Calculated formation energy and density for crystals that contain zinc

Calculated values of formation energy and density are given for 13 crystals that contain zinc. The calculations used PBE in VASP.

```
crystal           structure  formation energy (eV/atom)  density (g/cm³)
ZnGa2O4                 R3m                       -1.67            5.722
Zn4Te2SeS              P2/m                       -0.27            6.222
Zn5Hg2SeS6              R3m                       -0.57            5.286
Ba3Zn3As2TeO14         P321                       -1.87            5.091
Zn2Cu3                 Immm                       -0.08            8.304
Mn2ZnIn8Cu             P422                        0.06            7.576
MgZn2Cd2Te5             R3m                       -0.53            5.088
TiZn2Co             Heusler                       -0.12            7.354
Zn3Cd2TeSe4            Imm2                       -0.61            5.292
ZnTe            zinc blende                       -0.47            5.429
Zn2FePd              P4/mmm                       -0.21            8.892
Mn3Zn2Ga             P4/mmm                       -0.02            7.495
Zn3CuO4                P3m1                       -1.16            5.481
```

The formation energy and the density broadly move together: crystals with a higher formation energy generally have a higher density. MgZn2Cd2Te5 and ZnGa2O4 run against this: MgZn2Cd2Te5 has the higher formation energy (-0.53 eV/atom against -1.67 eV/atom), yet its density is lower, 5.088 g/cm³ against 5.722 g/cm³. Mn3Zn2Ga and Zn2FePd also run against the tendency. The formation energy of Mn3Zn2Ga is higher (-0.02 eV/atom versus -0.21 eV/atom), but its density is lower than that of Zn2FePd (7.495 g/cm³ versus 8.892 g/cm³).

As a rule, PBE overestimates volumes slightly, so the densities come out slightly too low.